## Values of defect formation energy and outward shift of the neighbours for point defects in crystals that contain nitrogen

Listed here are 16 point defects in crystals that contain nitrogen together with their defect formation energy and outward shift of the neighbours. All values were obtained from PET-OMat-S+D3(BJ) calculations carried out in UPET.

| crystal | crystal structure | defect | defect formation energy (eV) | mean outward shift of neighbours (Å) |
|---|---|---|---|---|
| Ge5SnN8 | Pm | N vacancy (site 5 of 8), cell of 27 atoms | 0.978 | -0.10 |
| Al5GaN6 | P3m1 | Al-on-Ga antisite, cell of 48 atoms | -1.921 | -0.05 |
| MgGeN2 | P3m1 | N vacancy (next to 1 Ge and 3 Mg), cell of 35 atoms | 1.329 | 0.00 |
| Al3NO3 | R-3m | N vacancy, cell of 55 atoms | 4.598 | 0.01 |
| Al3InN4 | P-43m | N vacancy, cell of 31 atoms | 3.243 | 0.01 |
| Y3ScIn2N6 | Pmmm | N vacancy (next to 4 In and 2 Y), cell of 23 atoms | 1.382 | 0.03 |
| YSc2Al3N6 | Cm | N vacancy (site 1 of 6), cell of 23 atoms | 4.168 | 0.05 |
| Al2GaB3N6 | Cm | N vacancy (next to 2 Al and 2 B), cell of 35 atoms | 3.534 | 0.05 |
| Sc3InN4 | Pm-3m | In vacancy, cell of 31 atoms | 4.572 | 0.06 |
| ZrBrN | Pmmn | Br vacancy, cell of 23 atoms | 3.268 | 0.09 |
| YScAlN3 | P3m1 | Y vacancy, cell of 23 atoms | 7.940 | 0.10 |
| Sc4In3N7 | R-3m | In vacancy (site 2 of 2), cell of 41 atoms | 4.030 | 0.14 |
| LaY3N4 | Cmmm | La vacancy, cell of 31 atoms | 7.505 | 0.15 |
| ZrIN | R-3m | Zr vacancy, cell of 23 atoms | 9.807 | 0.17 |
| Mg2SiSnN4 | I-4 | Mg vacancy (site 1 of 2), cell of 31 atoms | 5.851 | 0.20 |
| Al4GaInN6 | Cm | In-on-Al antisite (site 2 of 4), cell of 36 atoms | 3.451 | 0.20 |

In most cases, a crystal with a larger outward shift of the neighbours than another also has the higher defect formation energy of the two. Against this tendency, the defect formation energy of the Br vacancy in ZrBrN is lower than that of the N vacancy in Al3NO3, 3.268 eV as opposed to 4.598 eV, even though the Br vacancy in ZrBrN has the larger outward shift of the neighbours of the two (0.09 Å as opposed to 0.01 Å). Taken as a group, the 3 crystals that contain gallium average 1.688 eV in defect formation energy. The others average 4.513 eV. The highest defect formation energy belongs to the Zr vacancy in ZrIN (9.807 eV), the lowest to the Al-on-Ga antisite in Al5GaN6 (-1.921 eV).

Defect energies here are for neutral defects, with atoms exchanged with the pure elements.